This table gives calculated values of the mean nearest-neighbour distance, minimum direct gap and surface energy for 8 films that contain oxygen. The calculations used r2SCAN as implemented in the unnamed code.

| crystal | crystal structure | film | mean nearest-neighbour distance (Å) | minimum direct gap (eV) | surface energy (J/m²) |
|---|---|---|---|---|---|
| SrSO3(010) | P2_1/m | 7.9 Å | 1.730 | 4.6 | 0.670 |
| TeO2(100) | P4_12_12 | 12.1 Å | 1.868 | 3.4 | 0.465 |
| LaYO3(10-10) | R32 | 6.9 Å | 2.201 | 3.2 | 0.983 |
| NaAlO2(11-20) | R-3m | 4.3 Å | 1.940 | 3.0 | 1.810 |
| Mg3Zn2O5(010) | Immm | 4.3 Å | 2.101 | 2.9 | 0.983 |
| CuScO2(11-20) | P6_3/mmc | 6.4 Å | 1.862 | 2.5 | 1.150 |
| LuGaO3(001) | C2/m | 17.9 Å | 1.899 | 2.3 | 1.787 |
| LaRhO3(001) | Pnma | 10.9 Å | 2.090 | 0.6 | 1.536 |

The surface energy and the minimum direct gap broadly move in opposite directions: where the surface energy is higher, the minimum direct gap is mostly smaller. The trend does not hold everywhere. Compared with CuScO2(11-20), NaAlO2(11-20) has a higher surface energy (1.810 J/m² against 1.150 J/m²), but its minimum direct gap is larger (3.0 eV against 2.5 eV). The largest minimum direct gap in the table belongs to SrSO3(010) (4.6 eV), the smallest to LaRhO3(001) (0.6 eV).